This memo covers 13 crystals with the wurtzite structure. For each one the table gives the lattice parameter c, estimated Vickers hardness and volume per atom, calculated with PET-MAD-S 1.6+D3(BJ) in UPET 0.3.1.

| crystal | c (Å) | estimated Vickers hardness (GPa) | volume per atom (Å³) |
|---|---|---|---|
| BN | 4.200 | 58 | 5.8 |
| AlN | 4.964 | 19 | 10.3 |
| GaN | 5.170 | 17 | 11.3 |
| GeC | 5.292 | 22 | 11.8 |
| InN | 5.684 | 8 | 15.4 |
| GaP | 6.311 | 8 | 19.9 |
| AlAs | 6.565 | 6 | 22.6 |
| GaAs | 6.571 | 6 | 22.5 |
| InP | 6.821 | 4 | 25.4 |
| InAs | 7.053 | 4 | 28.0 |
| GaSb | 7.101 | 5 | 28.4 |
| AlSb | 7.130 | 4 | 29.1 |
| InSb | 7.571 | 3 | 34.4 |

No crystal in the table exceeds InSb in volume per atom (34.4 Å³), and none falls below BN (5.8 Å³). In general, a larger volume per atom goes with a larger lattice parameter c in this set, with some exceptions. One exception is AlAs: its volume per atom is larger than that of GaAs (22.6 Å³ against 22.5 Å³), yet its lattice parameter c is smaller (6.565 Å against 6.571 Å). The 4 crystals that contain nitrogen have a mean volume per atom of 10.7 Å³. For the others the mean is 24.7 Å³. The series BN 5.8 Å³, AlN 10.3 Å³, GaN 11.3 Å³, InN 15.4 Å³ changes one element down a group of the periodic table, and each step raises the volume per atom.